The values in the following table, the minimum direct gaps of 14 crystals of two elements, were obtained from WC calculations in FLEUR MaX-R8.1. The calculations use crystal structures that had already been relaxed with another method, LDA. Only the mean atomic mass is not a calculated result. It is obtained from the formula.

```json
[
  {"crystal": "OsAs2", "structure": "Pnnm", "mean atomic mass (u)": 113, "minimum direct gap (eV)": 0.942},
  {"crystal": "MoSn2", "structure": "P6_222", "mean atomic mass (u)": 111, "minimum direct gap (eV)": 0.347},
  {"crystal": "RuAs2", "structure": "Pnnm", "mean atomic mass (u)": 84, "minimum direct gap (eV)": 0.815},
  {"crystal": "SnF2", "structure": "fluorite", "mean atomic mass (u)": 52, "minimum direct gap (eV)": 3.286},
  {"crystal": "SiGe", "structure": "zinc blende", "mean atomic mass (u)": 50, "minimum direct gap (eV)": 1.750},
  {"crystal": "SiGe", "structure": "P3m1", "mean atomic mass (u)": 50, "minimum direct gap (eV)": 0.733},
  {"crystal": "CdF2", "structure": "fluorite", "mean atomic mass (u)": 50, "minimum direct gap (eV)": 3.545},
  {"crystal": "ZrO2", "structure": "P2_1/c", "mean atomic mass (u)": 41, "minimum direct gap (eV)": 3.694},
  {"crystal": "ZnO", "structure": "rock salt", "mean atomic mass (u)": 41, "minimum direct gap (eV)": 2.544},
  {"crystal": "Ge3N4", "structure": "Fd-3m", "mean atomic mass (u)": 39, "minimum direct gap (eV)": 2.203},
  {"crystal": "K2S", "structure": "antifluorite", "mean atomic mass (u)": 37, "minimum direct gap (eV)": 2.824},
  {"crystal": "TiO2", "structure": "P4_2/mnm", "mean atomic mass (u)": 27, "minimum direct gap (eV)": 1.885},
  {"crystal": "Li2S", "structure": "antifluorite", "mean atomic mass (u)": 15, "minimum direct gap (eV)": 4.421},
  {"crystal": "BN", "structure": "wurtzite", "mean atomic mass (u)": 12, "minimum direct gap (eV)": 8.327}
]
```

The mean atomic mass and the minimum direct gap largely run against each other: a higher mean atomic mass usually comes with a smaller minimum direct gap. Not every pair fits, however. Compared with TiO2, CdF2 has the higher mean atomic mass, 50 u against 27 u, and still its minimum direct gap of 3.545 eV is larger than the 1.885 eV of TiO2. The largest minimum direct gap belongs to BN (8.327 eV) and the smallest to MoSn2 (0.347 eV).